## Films that contain yttrium: ionisation energy, band gap and electron affinity

Calculations with HSE06@PBE, performed in GPAW 26.7.0, provide the ionisation energy, band gap and electron affinity of the 10 films that contain yttrium tabulated below. Prior to these calculations, the structures had been relaxed with r2SCAN.

```
crystal	crystal structure	film	ionisation energy (eV)	band gap (eV)	electron affinity (eV)
YAl2N3(100)	P2_1/m	11.1 Å	3.6	0.73	2.84
YN(001)	rock salt	12.1 Å	3.9	1.36	2.58
YGaIn2N4(010)	Cm	7.1 Å	5.2	1.87	3.38
NaYS2(11-20)	R-3m	7.9 Å	5.7	3.58	2.09
CsYHgSe3(110)	Cmcm	8.1 Å	5.8	3.08	2.70
YOF(100)	P4/nmm	5.7 Å	5.9	4.79	1.13
LuYO3(11-20)	P3m1	3.6 Å	6.0	4.27	1.72
YTlS2(11-20)	R-3m	4.0 Å	6.0	3.37	2.66
Y2Si2O7(010)	P2_1/c	16.2 Å	7.7	5.90	1.84
YClO(100)	P4/nmm	3.9 Å	8.4	6.57	1.85
```

The band gap ranges from 0.73 eV for YAl2N3(100) to 6.57 eV for YClO(100). The data suggest that band gap and ionisation energy are linked, in the sense that a higher ionisation energy is mostly found together with a larger band gap. The trend does not hold for all pairs. The band gap of YOF(100) is larger than that of YTlS2(11-20) (4.79 eV against 3.37 eV), but its ionisation energy is lower (5.9 eV against 6.0 eV). Taken as a group, the 3 crystals that contain nitrogen have a mean band gap of 1.32 eV, against 4.51 eV for the rest of the table.